The table lists the formation energy and bulk modulus of 8 crystals of space group Cmm2, all calculated with LDA in VASP 6.6.1.

| crystal | formation energy (eV/atom) | bulk modulus (GPa) |
|---|---|---|
| Sc2ZnSe2S2 | -1.281 | 37.0 |
| ZnIn2Se2S2 | -0.632 | 45.7 |
| ZnCd3Te2Se2 | -0.444 | 54.1 |
| ZnAl2Se2S2 | -0.946 | 56.4 |
| ZnGa2Se2S2 | -0.707 | 57.3 |
| Ga2In2SbP3 | -0.191 | 69.2 |
| AlGa3P2N2 | -0.496 | 126.9 |
| TiTaW2 | -0.019 | 234.0 |

Of all entries, TiTaW2 shows the highest bulk modulus and Sc2ZnSe2S2 the lowest bulk modulus. Crystals with a higher bulk modulus mostly have a higher formation energy as well. Compare ZnAl2Se2S2 with ZnIn2Se2S2: a higher bulk modulus for ZnAl2Se2S2 (56.4 GPa against 45.7 GPa) comes with a lower formation energy (-0.946 eV/atom against -0.632 eV/atom).